Using GPAW at the PBE level, we have calculated the band gaps of 10 crystals of space group Cmm2. The results are collected in the table below. All structures had been optimised with PBEsol before the present calculations. Values of the mean atomic mass are derived from the formula rather than from the calculations.

| crystal | band gap (eV) | mean atomic mass (u) |
|---|---|---|
| ZnCd3Se2S2 | 0.971 | 78 |
| ZrCo5IrGe6 | 0.000 | 78 |
| Li3TaTe2Se2 | 2.030 | 77 |
| MgCd3Se2S2 | 1.292 | 73 |
| Al3GaSb2As2 | 0.484 | 68 |
| SiGePb2O8 | 0.000 | 54 |
| Hf2NbFeO8 | 0.653 | 53 |
| Hf2NbVO8 | 0.000 | 52 |
| HfTi2WO8 | 0.000 | 49 |
| Zr2SiGeO8 | 2.412 | 34 |

Comparison of the band gap with the mean atomic mass reveals no consistent trend across these crystals. A mean band gap of 1.431 eV is obtained for the 3 crystals that contain selenium, as opposed to 0.507 eV for the rest of the set.

With PBE, computed band gaps usually fall below those obtained experimentally.